Calculated density of states near the Fermi level and work function are tabulated for 6 films that contain silicon. Calculations were done with PBE+rVV10L in VASP 6.6.1. Prior to these calculations, all structures had been relaxed with LDA.

| crystal | crystal structure | film | DOS within 0.2 eV of the Fermi level (states/eV per atom) | work function (eV) |
|---|---|---|---|---|
| Ti2Ta3NbSi6(100) | – | 10 Å, Nb at the surface | 0.64 | 4.17 |
| TiTaSi2(100) | – | 10 Å, Ti at the surface | 0.63 | 4.17 |
| ZrTi2Ta3Si6(100) | – | 10 Å, Zr at the surface | 0.57 | 3.96 |
| ZrTiSi4(010) | Pmmn | 5.4 Å | 0.49 | 4.43 |
| NbNiSi(110) | half-Heusler | 9.8 Å | 0.42 | 4.64 |
| NiPdSiGe(010) | Pmn2_1 | 16.6 Å | 0.39 | 4.79 |

- The highest density of states near the Fermi level is found for Ti2Ta3NbSi6(100) (0.64 states/eV per atom), the lowest for NiPdSiGe(010) (0.39 states/eV per atom).
- A larger work function mostly goes with a lower density of states near the Fermi level here.
- Against this trend, the density of states near the Fermi level of Ti2Ta3NbSi6(100) (0.64 states/eV per atom) is higher than that of ZrTi2Ta3Si6(100) (0.57 states/eV per atom), even though the work function of Ti2Ta3NbSi6(100) (4.17 eV) is larger than that of ZrTi2Ta3Si6(100) (3.96 eV).
- The 3 crystals that contain tantalum have a mean density of states near the Fermi level of 0.61 states/eV per atom, the others a mean of 0.43 states/eV per atom.